For 7 crystals of space group P6_3mc, the band gaps were calculated with LAK, using VASP 6.6.1. The values are collected below. Before these calculations, the structures had been relaxed with PBE+D3(BJ). The mean atomic mass is not a calculated result. It follows directly from the formula.

```
crystal	band gap (eV)	mean atomic mass (u)
Ga2SeS	1.83	63
HfS2	1.52	81
MoSeS	0.86	69
TiS2	0.26	37
TaBiC2	0.00	103
ReSeS	0.00	99
SnTeSe	0.00	108
```

Crystals with a higher mean atomic mass mostly have a smaller band gap, though not in every case. Compare HfS2 and TiS2: the mean atomic mass is 81 u for HfS2 and 37 u for TiS2, while the band gap is 1.52 eV and 0.26 eV. So here the higher mean atomic mass goes with the larger band gap.